# Calculated density of states near the Fermi level and net spin moment per atom of crystals that contain palladium

The following table contains the calculated density of states near the Fermi level and net spin moment per atom for 12 crystals that contain palladium. All values were obtained with r2SCAN in the unnamed plane-wave code. These calculations were performed on structures previously relaxed with PBE.

```
crystal,DOS within 0.2 eV of the Fermi level (states/eV per atom),net moment per atom (μB)
MnCoNiPd (Pmmm),0.52,1.69
PrPd2Sb2 (I4/mmm),1.00,0.47
Ni2Pd (P-3m1),1.20,0.64
Co2Pd (P-3m1),0.81,1.36
GdPdRuSi2 (I-4m2),0.41,1.45
FeCoPd2 (Pmmm),0.69,1.49
CoNiPd2O4 (C2/m),0.35,0.15
NiPd (CsCl type),0.95,0.58
Ni2Pd2Pt3 (R3m),0.81,0.39
FePdB2 (I-4m2),0.41,0.36
CoPd (C2/m),0.87,1.18
NiPd5 (P-3m1),0.98,0.45
```

With 1.69 μB, MnCoNiPd showed the largest net spin moment per atom of all entries. At the other end, the net spin moment per atom of CoNiPd2O4 was 0.15 μB. In this set of crystals, the density of states near the Fermi level varied without any apparent dependence on the net spin moment per atom.